Point defects in crystals that contain tantalum and their maximum gap near the Fermi level and change in volume per atom

Here are 14 point defects in crystals that contain tantalum, and for each one we've got the maximum gap near the Fermi level and change in volume per atom, computed with PBEsol using VASP.

```
crystal	crystal structure	defect	max. gap near the Fermi level (eV)	change in volume (%)
Ta3VO10	Amm2	5% N	0.70	1.57
Ta2O5	Cmmm	5% N	1.09	-0.15
TaAlO4	Cmmm	Si-doped, cell of 24 atoms	1.25	-1.83
Ba2TaBiO6	R-3	W-doped, cell of 40 atoms	1.93	-0.25
LiTaO3	R3c	4.17% N	2.22	0.55
RbTaO3	C2/m	8.33% N	2.34	0.97
Li2TaSbO6	R3	Mo-doped, cell of 40 atoms	2.35	-0.36
NaLiTa2O6	R3	Cd-doped, cell of 40 atoms	3.03	1.82
Li3TaO4	I-43m	Zn-doped, cell of 32 atoms	3.19	1.05
YTaO4	P2_1	12.5% F	3.33	3.07
LuYTa2O8	C2	12.5% F	3.37	1.00
TaPO5	C2/c	Sn-doped, cell of 28 atoms	3.52	3.78
LaYTa2O8	P2	Zr-doped, cell of 24 atoms	3.94	0.67
Ba2TaGaO6	Fm-3m	La-doped, cell of 40 atoms	3.94	-0.67
```

Of all the crystals listed, Sn-doped TaPO5 comes out with the largest change in volume per atom, 3.78 %, while Si-doped TaAlO4 has the smallest, −1.83 %. Between maximum gap near the Fermi level and change in volume per atom there's no clear relation in this table.